### Substitution energy, change in volume per atom and density of states near the Fermi level for point defects in crystals that contain niobium

The table lists 19 point defects in crystals that contain niobium with their substitution energy, change in volume per atom and density of states near the Fermi level. All values were calculated with r2SCAN in the unnamed plane-wave code.

```
crystal     crystal structure                                                               defect  substitution energy (eV)  change in volume (%)  DOS within 0.4 eV of the Fermi level (states/eV per atom)
NbRu3                  P4/mmm  Cu-doped, −1.6% biaxial strain in the (001) plane, cell of 32 atoms                       0.1                -0.271                                                       0.98
Nb4WMo3                P4/mmm                                           Mn-doped, cell of 32 atoms                       0.6                -0.800                                                       0.67
Nb2CN                   P-6m2                                            B-doped, cell of 48 atoms                       1.4                 0.483                                                       0.50
NbReSi                  P-62m                                           Ge-doped, cell of 27 atoms                       1.1                 1.388                                                       0.45
Ti2NbN3                I4/mmm                                           Sn-doped, cell of 30 atoms                       5.1                 1.427                                                       0.43
Nb5C2N3                    Cm                                           Ta-doped, cell of 30 atoms                      -0.1                -0.045                                                       0.43
NbMoN2                   Pmm2                                            W-doped, cell of 32 atoms                       2.3                -0.389                                                       0.41
Nb6AlSiC4               P-6m2                                           Cl-doped, cell of 48 atoms                       2.8                 2.281                                                       0.39
TiNb2MoSi8               C222                                           Ge-doped, cell of 24 atoms                       0.5                 0.795                                                       0.34
NbB2                   P6/mmm                                            V-doped, cell of 54 atoms                       0.2                -0.749                                                       0.34
TaNb3C3                   R3m                                            W-doped, cell of 28 atoms                       1.1                -0.655                                                       0.34
Ta2Nb2C3                  R3m                                            V-doped, cell of 28 atoms                       0.4                -1.022                                                       0.33
Ta3NbC4                  Cmmm                                           Pb-doped, cell of 32 atoms                       8.0                 2.564                                                       0.32
Nb4O5                P4_2/nmc                                           Se-doped, cell of 36 atoms                       5.7                 3.493                                                       0.31
TiNbAl6                  C2/m                                           In-doped, cell of 24 atoms                       0.8                 1.705                                                       0.30
TaNb2C3                  Immm    Bi-doped, +2% biaxial strain in the (001) plane, cell of 30 atoms                       7.5                 1.370                                                       0.29
NbN                 NiAs type                                           Co-doped, cell of 48 atoms                       3.2                -0.528                                                       0.21
Hf5NbC6                 P-3m1                                           Ta-doped, cell of 48 atoms                      -0.2                -0.064                                                       0.18
Ta2Nb3N5                P-6m2                                           Mo-doped, cell of 40 atoms                       1.4                -0.372                                                       0.07
```

The density of states near the Fermi level and the substitution energy show no clear relation in this table. The density of states near the Fermi level ranges from 0.07 states/eV per atom for Mo-doped Ta2Nb3N5 to 0.98 states/eV per atom for Cu-doped NbRu3.

Only neutral defects are considered. Their energies assume exchange of atoms with the pure elements.